**Calculated Young's modulus and maximum zone-centre phonon frequency without LO shift for crystals that contain hafnium**

The Young's modulus and maximum zone-centre phonon frequency without LO shift shown here for 11 crystals that contain hafnium were obtained by calculation, with PBEsol as the method and VASP as the program.

| crystal | Young's modulus (GPa) | max. phonon at Γ, no LO shift (cm⁻¹) |
|---|---|---|
| HfSi5N8 (F-43m) | 368.72 | 1062.7 |
| BaCaHf2O6 (Fm-3m) | 264.73 | 857.3 |
| Hf5GeN8 (F-43m) | 280.87 | 820.4 |
| BaSrHf2O6 (I-42m) | 251.32 | 802.2 |
| Hf2TiC3 (P-3m1) | 449.52 | 685.7 |
| Zr2HfNbN4 (P-6m2) | 411.64 | 661.1 |
| ZrHfCO (P3m1) | 329.16 | 642.1 |
| Zr2HfCN2 (P-3m1) | 429.18 | 599.3 |
| Zr2HfN3 (I4/mmm) | 412.06 | 520.3 |
| HfBeAg2S4 (I-42m) | 31.62 | 477.8 |
| HfSnS4 (Pc) | 104.60 | 358.2 |

The maximum zone-centre phonon frequency without LO shift and the Young's modulus do not appear to be connected in any evident way here.